The values in this table come from GLLB-SC calculations in GPAW and cover the band gaps of 16 crystals that contain sulfur. All calculations use structures relaxed beforehand with PBEsol. The formula alone fixes the mean atomic mass, so this column is not a calculated result.

```
crystal           band gap (eV)  mean atomic mass (u)
RbSO2F (P2_1/m)             6.7                 33.70
Mg2SeS (R3m)                5.2                 39.91
Mg2SeS (Cm)                 5.6                 39.91
ZnS (P6_3mc)                3.8                 48.72
Zn5SeS4 (Cm)                3.3                 53.41
ZrSnS4 (Imma)               1.3                 56.36
Zn4TeS3 (P-43m)             2.4                 60.66
Cd4SiS6 (Cc)                3.0                 60.92
SnS2 (P6_222)               2.1                 60.94
Zn3TeS2 (R3)                2.0                 64.64
CdS (P6_3mc)                2.4                 72.23
Mg3Pb3Se2S4 (Cm)            1.8                 81.72
CdHgS2 (P6_3mc)             1.0                 94.28
Pb2SeS (P-3m1)              2.2                131.36
Pb2SeS (P3m1)               2.1                131.36
Pb2SeS (Fd-3m)              0.8                131.36
```

The largest band gap belongs to RbSO2F (6.7 eV), the smallest to Pb2SeS (Fd-3m) (0.8 eV). A higher mean atomic mass tends to go with a smaller band gap in this table. The tendency does not hold between CdS and ZrSnS4: the mean atomic mass is 72.23 u for CdS and 56.36 u for ZrSnS4, but the band gap is 2.4 eV for CdS and 1.3 eV for ZrSnS4, so CdS has the larger band gap. For the 3 crystals that contain magnesium, the mean band gap comes to 4.2 eV. The remaining crystals average 2.5 eV.